Crystals that contain bromine and their calculated minimum direct gap, volume per atom and density

The minimum direct gap, volume per atom and density given here for 12 crystals that contain bromine were obtained by calculation, with r2SCAN+D4 as the method and VASP 6.6.1 as the code.

```json
[
  {"crystal": "KBr", "structure": "zinc blende", "minimum direct gap (eV)": 4.88, "volume per atom (Å³)": 49.49, "density (g/cm³)": 1.996},
  {"crystal": "KBr", "structure": "rock salt", "minimum direct gap (eV)": 5.11, "volume per atom (Å³)": 35.60, "density (g/cm³)": 2.775},
  {"crystal": "SbBr3", "structure": "C2/m", "minimum direct gap (eV)": 2.48, "volume per atom (Å³)": 34.21, "density (g/cm³)": 4.387},
  {"crystal": "CaCdBr4", "structure": "P2/m", "minimum direct gap (eV)": 3.64, "volume per atom (Å³)": 31.02, "density (g/cm³)": 4.212},
  {"crystal": "KBr", "structure": "CsCl type", "minimum direct gap (eV)": 5.11, "volume per atom (Å³)": 30.92, "density (g/cm³)": 3.196},
  {"crystal": "HgBr", "structure": "I4/mmm", "minimum direct gap (eV)": 2.89, "volume per atom (Å³)": 30.73, "density (g/cm³)": 7.579},
  {"crystal": "BiSBr", "structure": "Pnma", "minimum direct gap (eV)": 2.38, "volume per atom (Å³)": 27.66, "density (g/cm³)": 6.423},
  {"crystal": "BeBr2", "structure": "Ibam", "minimum direct gap (eV)": 6.19, "volume per atom (Å³)": 26.84, "density (g/cm³)": 3.482},
  {"crystal": "MgBr2", "structure": "CdI2 type", "minimum direct gap (eV)": 5.23, "volume per atom (Å³)": 26.79, "density (g/cm³)": 3.804},
  {"crystal": "NaBr", "structure": "rock salt", "minimum direct gap (eV)": 5.10, "volume per atom (Å³)": 25.56, "density (g/cm³)": 3.342},
  {"crystal": "BiBrO", "structure": "P4/nmm", "minimum direct gap (eV)": 2.78, "volume per atom (Å³)": 21.13, "density (g/cm³)": 7.988},
  {"crystal": "Li6BrClO2", "structure": "P4/mmm", "minimum direct gap (eV)": 5.32, "volume per atom (Å³)": 11.69, "density (g/cm³)": 2.684}
]
```

The largest minimum direct gap in this set belongs to BeBr2 (6.19 eV), and the smallest minimum direct gap belongs to BiSBr (2.38 eV). Across the table, crystals with a larger minimum direct gap mostly have a lower density, although the link is not strict. Not every pair fits the tendency. The minimum direct gap of BeBr2 (6.19 eV) is larger than that of KBr (zinc blende) (4.88 eV), but the density of BeBr2, 3.482 g/cm³, is higher than the 1.996 g/cm³ found for KBr (zinc blende).